All 17 point defects in crystals that contain silicon in the table were run with PBE in the unnamed plane-wave code, and the columns give maximum gap near the Fermi level, change in volume per atom and substitution energy.

```
crystal,crystal structure,defect,max. gap near the Fermi level (eV),change in volume (%),substitution energy (eV)
Si3PbC4,P3m1,"Ta-doped, cell of 32 atoms",0.78,-1.62,-3.8
Si3GeO8,Cmmm,"Nb-doped, cell of 48 atoms",2.18,1.79,-1.1
Si4Ge5Sn,I-4m2,"Al-doped, cell of 30 atoms",0.22,0.72,0.1
SiGe,P2_1,"Ga-doped, cell of 32 atoms",0.39,0.54,0.3
Si2Ge,Cm,"Ga-doped, cell of 24 atoms",0.35,0.72,0.4
SnSiO4,Cmmm,"Ga-doped, cell of 24 atoms",2.23,-1.97,0.5
Si3Ge3N8,Cc,"B-doped, cell of 28 atoms",3.36,-4.19,0.6
VCoSi,half-Heusler,"Fe-doped, cell of 48 atoms",0.46,0.11,0.8
ScInSiGeO7,P1,"F-doped, cell of 33 atoms",2.62,2.42,0.9
Si2SnC3,Cm,"Al-doped, cell of 24 atoms",0.99,1.09,1.0
Si4SnC5,R3m,"Ge-doped, cell of 40 atoms",1.12,0.74,1.2
Si4GeC5,P3m1,"Al-doped, cell of 40 atoms",1.45,0.82,1.5
Y2Si2O7,C2/m,"Ti-doped, cell of 44 atoms",3.28,-2.29,3.0
Si2GeN4,Imma,"C-doped, cell of 28 atoms",1.30,1.11,3.4
SiO2,P6_322,"F-doped, cell of 36 atoms",4.51,1.89,3.7
MgHfSi2O7,C2,"Cu-doped, cell of 44 atoms",3.43,0.33,5.2
Si2GeO6,C2,"Ga-doped, cell of 36 atoms",4.21,2.06,5.6
```

In general, a higher substitution energy comes with a larger maximum gap near the Fermi level in this table. Not every crystal follows the trend. For Fe-doped VCoSi the substitution energy is 0.8 eV, higher than the -1.1 eV of Nb-doped Si3GeO8, and still its maximum gap near the Fermi level (0.46 eV) is smaller than that of Nb-doped Si3GeO8 (2.18 eV). Ga-doped Si2GeO6 has the highest substitution energy here (5.6 eV), and Ta-doped Si3PbC4 the lowest (-3.8 eV).

Each defect is neutral, and the energies assume atoms are exchanged with the pure elements.